## Calculated density and volume per atom for crystals with the Heusler structure

We used MACE with MACE-MPA-0 to calculate the density and volume per atom of 6 crystals with the Heusler structure, and the table summarizes what came out. The mean atomic mass needs no calculation, as it follows from the formula alone.

| crystal | density (g/cm³) | volume per atom (Å³) | mean atomic mass (u) |
|---|---|---|---|
| Li2CdPd | 6.26 | 15.43 | 58.18 |
| FeNi2Si | 7.30 | 11.44 | 50.33 |
| FeCoNi2 | 8.45 | 11.41 | 58.04 |
| Cu2AgSn | 9.13 | 16.09 | 88.42 |
| TaAlNi2 | 10.15 | 13.31 | 81.33 |
| NiRh2Sn | 10.79 | 14.74 | 95.81 |

Cu2AgSn stands out with the largest volume per atom, 16.09 Å³, whereas the smallest value, 11.41 Å³, is found for FeCoNi2. There is a general tendency for the volume per atom to be larger where the mean atomic mass is higher. FeCoNi2 and FeNi2Si run against this tendency. Although the mean atomic mass of FeCoNi2 is higher, 58.04 u as against 50.33 u, its volume per atom (11.41 Å³) is smaller than that of FeNi2Si (11.44 Å³). Li2CdPd and FeCoNi2 differ little in mean atomic mass, at 58.18 u and 58.04 u, but clearly in volume per atom, at 15.43 Å³ and 11.41 Å³.